### Density of states near the Fermi level, defect formation energy, outward shift of the neighbours and maximum shift of a host atom of point defects in crystals that contain copper

Below are 9 point defects in crystals that contain copper with their density of states near the Fermi level, defect formation energy, outward shift of the neighbours and maximum shift of a host atom. We computed them with PBEsol, using Quantum ESPRESSO 7.5.

```
crystal   crystal structure                               defect  DOS within 0.4 eV of the Fermi level (states/eV per atom)  defect formation energy (eV)  mean outward shift of neighbours (Å)  max. shift of a host atom (Å)
SrCuP              P6_3/mmc         Cu vacancy, cell of 23 atoms                                                      0.183                          0.71                                 0.053                           0.09
Cu                      hcp         Cu vacancy, cell of 35 atoms                                                      0.303                          1.14                                -0.028                           0.03
AlCu3                  Pmmn  Cu-on-Al antisite, cell of 32 atoms                                                      0.306                          1.09                                -0.013                           0.02
Cu3Au                 P-6m2         Au vacancy, cell of 35 atoms                                                      0.314                          0.30                                -0.053                           0.07
CuSe2                  Pnnm  Se-on-Cu antisite, cell of 24 atoms                                                      0.415                          1.13                                 0.161                           0.19
Zr2CuSe4             spinel  Cu-on-Se antisite, cell of 28 atoms                                                      0.427                          3.86                                 0.028                           0.09
Cu3Pt            Cu3Au type         Cu vacancy, cell of 31 atoms                                                      0.529                          1.51                                -0.025                           0.04
AlNiCu                 P3m1  Cu-on-Ni antisite, cell of 27 atoms                                                      0.542                          0.24                                 0.014                           0.03
Ti2AlCu                Pmmm  Ti-on-Cu antisite, cell of 32 atoms                                                      0.959                          0.57                                 0.045                           0.13
```

A larger outward shift of the neighbours tends to go with a larger maximum shift of a host atom. The trend fails for the Cu-on-Al antisite in AlCu3 and the Au vacancy in Cu3Au. The Cu-on-Al antisite in AlCu3 has the larger outward shift of the neighbours of the two, -0.013 Å against -0.053 Å. Still, its maximum shift of a host atom is smaller, at 0.02 Å against 0.07 Å. We treat the defects as neutral. Atoms are exchanged with the pure elements.